Point defects in crystals that contain aluminium and their calculated density of states near the Fermi level and maximum atomic spin moment

For 11 point defects in crystals that contain aluminium, I calculated the density of states near the Fermi level and maximum atomic spin moment with LDA, using VASP. The values are collected below. The crystal structures had been relaxed with r2SCAN before these calculations.

| crystal | crystal structure | defect | DOS within 0.4 eV of the Fermi level (states/eV per atom) | max. spin moment of an atom (μB) |
|---|---|---|---|---|
| AlNi7 | Fm-3m | Zn-doped, cell of 32 atoms | 1.38 | 0.41 |
| AlFe3 | Fm-3m | Ge-doped, cell of 32 atoms | 1.12 | 2.35 |
| Al3Fe5 | Im-3m | Fe vacancy (next to 8 Fe), cell of 31 atoms | 1.07 | 2.32 |
| Nb4Al3 | P6/mmm | Cr-doped, cell of 28 atoms | 0.80 | 2.70 |
| TaAlCo2 | Heusler | W-doped, cell of 32 atoms | 0.80 | 0.80 |
| AlFeCo2 | Heusler | Mn-doped, cell of 32 atoms | 0.74 | 2.65 |
| MnAl2FeRh4 | P4/mmm | Ag-doped, cell of 32 atoms | 0.66 | 3.50 |
| MnAlGe | P4/nmm | In-doped, cell of 24 atoms | 0.64 | 2.03 |
| AlCo | CsCl type | Co-on-Al antisite, cell of 32 atoms | 0.62 | 1.38 |
| Al3Co | P4/mmm | Mn-doped, cell of 32 atoms | 0.51 | 1.83 |
| Sr2AlMoO6 | Fm-3m | Ta-doped, cell of 40 atoms | 0.41 | 0.15 |

I see no clear relation between the density of states near the Fermi level and the maximum atomic spin moment in this table. Averaged over the 4 crystals that contain iron, the maximum atomic spin moment is 2.71 μB. For the rest of the table the mean is 1.33 μB. Of the crystals listed, Ag-doped MnAl2FeRh4 has the largest maximum atomic spin moment, at 3.50 μB, while Ta-doped Sr2AlMoO6 has the smallest, at 0.15 μB.